**Calculated density and mean nearest-neighbour distance for elemental crystals**

The table below covers 8 elemental crystals. Its columns give the density and mean nearest-neighbour distance. None of these values was measured. They come from SevenNet-0 calculations in SevenNet 0.13.0.

| crystal | structure | density (g/cm³) | mean nearest-neighbour distance (Å) |
|---|---|---|---|
| Pd | hcp | 11.4 | 2.80 |
| Pd | bcc | 11.4 | 2.72 |
| K | bcc | 0.9 | 4.62 |
| Al | hcp | 2.7 | 2.85 |
| Cu | hcp | 8.9 | 2.55 |
| Mg | hcp | 1.8 | 3.19 |
| Li | hcp | 0.6 | 3.05 |
| Ga | fcc | 6.1 | 2.99 |

- The mean nearest-neighbour distance and the density mostly move in opposite directions here. Where the mean nearest-neighbour distance is larger, the density is usually lower.
- Take Pd (hcp) and Cu. The mean nearest-neighbour distance of Pd (hcp) is larger, 2.80 Å against 2.55 Å. But its density is higher, 11.4 g/cm³ against 8.9 g/cm³.
- Here is a pair with almost the same mean nearest-neighbour distance: Pd (hcp) at 2.80 Å, Al at 2.85 Å. The density tells them apart. It is 11.4 g/cm³ for Pd (hcp) and 2.7 g/cm³ for Al.